This table holds calculated density, formation energy and volume per atom for 8 crystals of space group P3m1. The method was rev-vdW-DF2, and the program was CP2K 2026.2.

| crystal | density (g/cm³) | formation energy (eV/atom) | volume per atom (Å³) |
|---|---|---|---|
| NbSi3SnC3 | 5.07 | 0.11 | 13.591 |
| HfSnTe4 | 6.79 | -0.46 | 32.922 |
| ZrSnTe4 | 6.05 | -0.49 | 32.975 |
| TiSnTe4 | 6.01 | -0.36 | 31.153 |
| Ge2SbAsTe5 | 6.10 | -0.11 | 29.637 |
| TaW3Se6S2 | 8.58 | -0.71 | 20.488 |
| Ag2PbAsI | 7.23 | -0.17 | 28.699 |
| ReW3Se6S2 | 8.83 | -0.53 | 19.981 |

The density spans from 5.07 g/cm³ for NbSi3SnC3 to 8.83 g/cm³ for ReW3Se6S2. A higher formation energy usually goes with a lower density in this table. Ag2PbAsI goes against this. Its formation energy is higher than that of ZrSnTe4 (-0.17 eV/atom against -0.49 eV/atom). Yet its density is higher (7.23 g/cm³ against 6.05 g/cm³).